The following table summarises calculated minimum direct gaps for 14 crystals of three elements, obtained with revPBE in Elk. The crystal structures were not relaxed with the method used for the properties but, in a preceding step, with PBEsol. Of the quantities in the table, the mean atomic mass is the one that follows from the formula rather than from a calculation.

| crystal | structure | minimum direct gap (eV) | mean atomic mass (u) |
|---|---|---|---|
| LiInS2 | Pmmm | 0.4 | 46 |
| TiSiO4 | Cmmm | 1.1 | 23 |
| CaMgS2 | R-3m | 3.8 | 32 |
| LiInSe2 | R-3m | 1.1 | 70 |
| GeTeO4 | Cmmm | 1.7 | 44 |
| InAlSb2 | P-4m2 | 0.7 | 96 |
| Ca3SbN | Pm-3m | 0.4 | 51 |
| TiSnO4 | Cmmm | 1.8 | 38 |
| NaInSe2 | R-3m | 1.4 | 74 |
| LiAlS2 | Pmmm | 0.8 | 25 |
| ScInN2 | P4/mmm | 1.0 | 47 |
| ScAlN2 | P4/mmm | 0.7 | 25 |
| Al4SbAs3 | Amm2 | 0.8 | 57 |
| NaSnP | P6_3mc | 1.4 | 58 |

Here the mean atomic mass varies without any evident dependence on the minimum direct gap. Averaged over the 3 crystals that contain antimony, the minimum direct gap is 0.6 eV, compared with 1.4 eV for the others.